Calculated surface energy and mean nearest-neighbour distance of films with (0001) faces

For 11 films with (0001) faces, the surface energy and mean nearest-neighbour distance were calculated with PBE. The calculations were run in GPAW 26.7.0, and the results are collected in the table.

\begin{tabular}{lrrrr}
\hline
crystal & crystal structure & film & surface energy (J/m²) & mean nearest-neighbour distance (Å) \\
\hline
Hf3Sb(0001) & P6\_3/mmc & 5.1 Å & 1.2 & 3.00 \\
Na3P(0001) & P6\_3/mmc & 17.7 Å & 0.3 & 2.90 \\
Al(0001) & P6\_3/mmc & 16.6 Å & 0.8 & 2.84 \\
Te(0001) & P3\_121 & 13.9 Å & 0.5 & 2.81 \\
TlMo3Te3(0001) & P6\_3/m & 9.2 Å & 0.7 & 2.79 \\
Mg3Au(0001) & P6\_3/mmc & 8.5 Å & 0.8 & 2.79 \\
ZnPd3(0001) & P6\_3/mmc & 9.0 Å & 1.2 & 2.72 \\
NaMo3Se3(0001) & P6\_3/m & 4.5 Å & 0.9 & 2.64 \\
Re(0001) & P6\_3/mmc & 4.5 Å & 2.6 & 2.59 \\
Co(0001) & P6\_3/mmc & 10.1 Å & 2.1 & 2.45 \\
Al3Ni2(0001) & P-3m1 & 4.9 Å & 1.6 & 2.44 \\
\hline
\end{tabular}

For Hf3Sb(0001), a mean nearest-neighbour distance of 3.00 Å is calculated, which is the largest in the table. The smallest mean nearest-neighbour distance is that of Al3Ni2(0001), 2.44 Å. Crystals with a larger mean nearest-neighbour distance tend to have a lower surface energy. An exception is found for Hf3Sb(0001) and TlMo3Te3(0001): the mean nearest-neighbour distance of Hf3Sb(0001) is larger (3.00 Å against 2.79 Å), yet its surface energy is higher (1.2 J/m² against 0.7 J/m²).